**Calculated minimum optical phonon frequency, density, maximum zone-centre phonon frequency without LO shift and mean nearest-neighbour distance for crystals of space group P3m1**

The table lists minimum optical phonon frequency, density, maximum zone-centre phonon frequency without LO shift and mean nearest-neighbour distance for 10 crystals of space group P3m1, calculated with CHGNet 0.3.0+D3(BJ) in the chgnet package.

| crystal | min. optical phonon at Γ (cm⁻¹) | density (g/cm³) | max. phonon at Γ, no LO shift (cm⁻¹) | mean nearest-neighbour distance (Å) |
|---|---|---|---|---|
| CdZnS2 | 39.56 | 4.5 | 291.68 | 2.37 |
| InAlN2 | 118.07 | 5.4 | 666.08 | 1.96 |
| ZnCdSe2 | 32.62 | 5.5 | 190.97 | 2.50 |
| ZnHgSeS | 32.05 | 6.5 | 269.42 | 2.42 |
| ZnCdSeS | 54.38 | 5.0 | 261.70 | 2.41 |
| Zn2SeS | 20.05 | 4.8 | 281.10 | 2.37 |
| ZnCdTe2 | 16.01 | 5.8 | 154.54 | 2.69 |
| ScAl2N3 | 108.80 | 3.4 | 749.97 | 1.92 |
| Al2GaN3 | 124.67 | 4.3 | 718.00 | 1.90 |
| GaInP2 | 26.48 | 4.6 | 308.18 | 2.40 |

Crystals with a larger mean nearest-neighbour distance mostly have a lower maximum zone-centre phonon frequency without LO shift. One exception is GaInP2 compared with Zn2SeS: its mean nearest-neighbour distance is larger (2.40 Å against 2.37 Å), but its maximum zone-centre phonon frequency without LO shift is higher (308.18 cm⁻¹ against 281.10 cm⁻¹). ZnCdTe2 has the largest mean nearest-neighbour distance in the table, 2.69 Å. The smallest mean nearest-neighbour distance, 1.90 Å, belongs to Al2GaN3.